### Table of elastic constant C44, formation energy, Grüneisen parameter and bulk modulus for crystals of two elements

Below are 18 crystals of two elements with their elastic constant C44, formation energy, Grüneisen parameter and bulk modulus. All values were calculated with PET-OMAD-S using UPET.

<table>
<tr><th>crystal</th><th>C44 (GPa)</th><th>formation energy (eV/atom)</th><th>Grüneisen parameter at 300 K</th><th>bulk modulus (GPa)</th></tr>
<tr><td>LaZn5 (P6/mmm)</td><td>48.2</td><td>-0.2761</td><td>2.2</td><td>78</td></tr>
<tr><td>GaP (zinc blende)</td><td>58.8</td><td>-0.4029</td><td>0.6</td><td>78</td></tr>
<tr><td>Pd3Pt (Cu3Au type)</td><td>77.7</td><td>-0.0300</td><td>2.8</td><td>220</td></tr>
<tr><td>NbPd3 (I4/mmm)</td><td>114.7</td><td>-0.4665</td><td>2.5</td><td>209</td></tr>
<tr><td>AgRu3 (P4/mmm)</td><td>131.6</td><td>0.3722</td><td>2.5</td><td>237</td></tr>
<tr><td>CsBr (rock salt)</td><td>3.0</td><td>-1.8911</td><td>1.6</td><td>12</td></tr>
<tr><td>MgAu (CsCl type)</td><td>54.8</td><td>-0.5927</td><td>2.4</td><td>86</td></tr>
<tr><td>ZrPt3 (Cu3Au type)</td><td>123.1</td><td>-1.0549</td><td>2.3</td><td>219</td></tr>
<tr><td>SnS2 (Fd-3m)</td><td>36.7</td><td>-0.4366</td><td>0.1</td><td>41</td></tr>
<tr><td>BeTe (wurtzite)</td><td>34.6</td><td>-0.3452</td><td>0.7</td><td>59</td></tr>
<tr><td>Al2Pt (antifluorite)</td><td>52.6</td><td>-0.8567</td><td>1.4</td><td>133</td></tr>
<tr><td>MgS (P6_3mc)</td><td>15.3</td><td>-1.4207</td><td>0.4</td><td>56</td></tr>
<tr><td>Cd3Pd2 (P-3m1)</td><td>21.5</td><td>-0.2954</td><td>2.4</td><td>100</td></tr>
<tr><td>V3Au (Pm-3n)</td><td>51.8</td><td>-0.0898</td><td>1.8</td><td>195</td></tr>
<tr><td>BePd2 (I4/mmm)</td><td>69.3</td><td>-0.5253</td><td>2.2</td><td>184</td></tr>
<tr><td>NbGa3 (I4/mmm)</td><td>61.1</td><td>-0.3590</td><td>2.3</td><td>123</td></tr>
<tr><td>NaPt2 (cubic Laves)</td><td>88.2</td><td>-0.2815</td><td>1.7</td><td>138</td></tr>
<tr><td>Al5W (P6_322)</td><td>107.2</td><td>-0.1433</td><td>1.9</td><td>141</td></tr>
</table>

Of all entries, Pd3Pt has the largest Grüneisen parameter, at 2.8, and SnS2 the smallest, at 0.1. Where the bulk modulus is higher, the Grüneisen parameter is mostly larger too. An exception: V3Au, with bulk modulus 195 GPa, has a Grüneisen parameter of 1.8, while MgAu, with bulk modulus 86 GPa, has 2.4. So V3Au has the higher bulk modulus, but its Grüneisen parameter is smaller. Likewise, Al2Pt and LaZn5 do not follow the trend. Of the two, Al2Pt has the higher bulk modulus (133 GPa against 78 GPa), while its Grüneisen parameter, 1.4, is smaller than the 2.2 of LaZn5. For the 4 crystals that contain palladium, the mean Grüneisen parameter is 2.5, against 1.6 for the others.